A table of effective hole mass, effective electron mass and formation energy for crystals of space group I-4

The table below lists the effective hole mass, effective electron mass and formation energy of 9 crystals of space group I-4, all calculated with r2SCAN+D3(BJ) in the unnamed plane-wave code.

| crystal | hole mass (mₑ) | electron mass (mₑ) | formation energy (eV/atom) |
|---|---|---|---|
| Zn2GeSnAs4 | 0.09 | 0.038 | -0.226 |
| LiIn2AgTe4 | 0.30 | 0.146 | -0.549 |
| LiIn2AgSe4 | 0.41 | 0.157 | -0.777 |
| LiIn2AgS4 | 0.56 | 0.228 | -0.911 |
| CuAg2PS4 | 0.87 | 0.233 | -0.346 |
| Cd2SiGeN4 | 1.09 | 0.228 | -0.457 |
| ScAlCuAgS4 | 1.46 | 1.598 | -1.169 |
| Hf2SiGeO8 | 1.48 | 1.518 | -3.146 |
| ScNbS4 | 2.35 | 1.467 | -1.326 |

As a rule, though not without exceptions, the effective hole mass is smaller where the formation energy is higher. CuAg2PS4 and LiIn2AgTe4 do not fit the pattern. The formation energy of CuAg2PS4, -0.346 eV/atom, is higher than that of LiIn2AgTe4, -0.549 eV/atom, but its effective hole mass is larger: 0.87 mₑ versus 0.30 mₑ. Hf2SiGeO8 has the lowest formation energy in the set, -3.146 eV/atom, while that of Zn2GeSnAs4 is the highest, at -0.226 eV/atom. Down a group, the formation energy grows at each step in this series: LiIn2AgS4 -0.911 eV/atom, LiIn2AgSe4 -0.777 eV/atom, LiIn2AgTe4 -0.549 eV/atom.